### Computed mean nearest-neighbour distance, maximum zone-centre phonon frequency without LO shift and minimum optical phonon frequency in a set of crystals that contain palladium

Calculations with MACE-MPA-0 in MACE gave the mean nearest-neighbour distance, maximum zone-centre phonon frequency without LO shift and minimum optical phonon frequency of 14 crystals that contain palladium, which are collected in the table. The mean atomic mass in the table is not a result of the calculations. It follows directly from the chemical formula.

```
crystal        structure  mean nearest-neighbour distance (Å)  mean atomic mass (u)  max. phonon at Γ, no LO shift (cm⁻¹)  min. optical phonon at Γ (cm⁻¹)
Ti2PdPtSi2        Pmn2_1                                 2.50                    76                                 374.2                            84.49
PdIrRu2Si2         P-6m2                                 2.50                    93                                 353.7                          −128.42
CoPdGe          P6_3/mmc                                 2.51                    79                                 247.9                            32.57
NiPd               P-3m1                                 2.53                    83                                 261.9                            64.21
MnFeNiPd            Pmmm                                 2.63                    69                                 247.8                           147.36
Fe2Ni2PdPt3         Pmm2                                 2.64                   115                                 232.9                            88.88
LiAl2Pd          Heusler                                 2.64                    42                                 430.5                           184.82
Ta3Pd              Pm-3n                                 2.65                   162                                 123.2                            79.25
Ti4Pd3Ir          P4/mmm                                 2.72                    88                                 254.8                           −87.75
FePd6Pt           P4/mmm                                 2.73                   111                                 210.1                            95.21
AgPd2Sn          Heusler                                 2.82                   110                                 137.1                           102.35
ScPd3         Cu3Au type                                 2.85                    91                                 193.3                           124.22
LiIn2Pd          Heusler                                 2.87                    86                                 286.6                           101.93
CaPd2        cubic Laves                                 2.90                    84                                 220.5                            66.76
```

Among these crystals the maximum zone-centre phonon frequency without LO shift is highest for LiAl2Pd (430.5 cm⁻¹) and lowest for Ta3Pd (123.2 cm⁻¹). In general, the mean atomic mass is lower where the maximum zone-centre phonon frequency without LO shift is higher. PdIrRu2Si2 and MnFeNiPd do not follow the tendency. The maximum zone-centre phonon frequency without LO shift is 353.7 cm⁻¹ for PdIrRu2Si2 and 247.8 cm⁻¹ for MnFeNiPd, so higher for PdIrRu2Si2, while the mean atomic mass of PdIrRu2Si2 (93 u) is higher than that of MnFeNiPd (69 u).

A remark on the table that follows: imaginary phonon frequencies are recorded as negative numbers. Their presence means that the structure is unstable in the form considered. Not all of these crystals are known to be obtainable. Such calculations cannot decide this, and some exist only in calculation.